## Lattice parameter a, elastic constant C44 and density in crystals with the rock-salt structure, calculated values

Below are 9 crystals with the rock-salt structure. For each, the table gives lattice parameter a, elastic constant C44 and density as calculated with SevenNet-l3i5 in SevenNet.

| crystal | a (Å) | C44 (GPa) | density (g/cm³) |
|---|---|---|---|
| GdBi | 6.408 | 9.43 | 9.246 |
| LaS | 5.879 | 13.97 | 5.588 |
| YAs | 5.838 | 28.68 | 5.468 |
| YSe | 5.785 | 7.34 | 5.761 |
| InAs | 5.758 | 15.76 | 6.601 |
| ZrSi | 5.419 | 14.92 | 4.981 |
| LuS | 5.382 | 14.62 | 8.819 |
| ZnO | 4.338 | 76.05 | 6.622 |
| CuO | 4.237 | 65.88 | 6.946 |

Density says little about lattice parameter a in this set. No clear pattern shows.